Calculated values of density and lattice parameter c follow for 6 crystals of space group P4/mmm that contain tellurium. Method: vdW-DF-cx. Program: SIESTA.

| crystal | density (g/cm³) | c (Å) |
|---|---|---|
| Sn2TeSe | 6.1 | 6.2216 |
| GaSnTe2 | 6.3 | 6.1836 |
| InSnTe2 | 6.5 | 6.3236 |
| AgBiTe2 | 8.1 | 6.1532 |
| SnPbTe2 | 7.2 | 6.4423 |
| YPbPTe | 6.7 | 6.1141 |

SnPbTe2 has the largest lattice parameter c in the table, at 6.4423 Å. YPbPTe has the smallest, at 6.1141 Å. There is no clear trend between the lattice parameter c and the density here.